Here are 14 nitrogen-doped crystals with their distance to the site's neighbours and substitution energy. The values come from PBEsol calculations run in VASP 6.6.1.

| crystal | crystal structure | defect | mean distance to neighbours (Å) | substitution energy (eV) |
|---|---|---|---|---|
| Re2MoO9 | Cmmm | N-doped, cell of 24 atoms | 1.8567 | 3.670 |
| WSiC2 | P3m1 | N-doped, cell of 32 atoms | 1.9196 | -1.651 |
| La2O3 | P6/mmm | N-doped, +2% biaxial strain in the (0001) plane, cell of 30 atoms | 2.5160 | 5.405 |
| HfTiW2O8 | Cmmm | N-doped, cell of 24 atoms | 2.0417 | 2.958 |
| ZrHfAl4C5 | R3m | N-doped, cell of 33 atoms | 2.0469 | -3.532 |
| SiGeO4 | Cmmm | N-doped, cell of 24 atoms | 1.8622 | 4.469 |
| LaC2 | I4/mmm | N-doped, cell of 24 atoms | 1.2674 | -1.747 |
| SiC5 | P3m1 | N-doped, +0.75% biaxial strain in the (0001) plane, cell of 54 atoms | 1.7825 | 2.025 |
| Hf2Si3C5 | P3m1 | N-doped, cell of 30 atoms | 1.9667 | -1.064 |
| Sr3Hf2TaO9 | P4/mmm | N-doped, cell of 30 atoms | 1.9920 | 2.336 |
| ScS | rock salt | N-doped, cell of 32 atoms | 2.2924 | 0.374 |
| SiC | R3m | N-doped, cell of 40 atoms | 1.9148 | -0.432 |
| Ti3NbC4 | Pmmm | N-doped, cell of 32 atoms | 2.1826 | -1.865 |
| LiC | Immm | N-doped, cell of 32 atoms | 1.2156 | -0.809 |

There's no clear trend linking the substitution energy to the distance to the site's neighbours among these crystals. Compare N-doped HfTiW2O8 (distance to the site's neighbours 2.0417 Å, substitution energy 2.958 eV) with N-doped ZrHfAl4C5 (distance to the site's neighbours 2.0469 Å, substitution energy -3.532 eV): close in the first, clearly apart in the second. Averaged over the 5 crystals that contain oxygen, the substitution energy is 3.768 eV, compared with -0.967 eV for the others. For the defect energies, the atoms are taken from or given to the pure elements, and the defects carry no charge.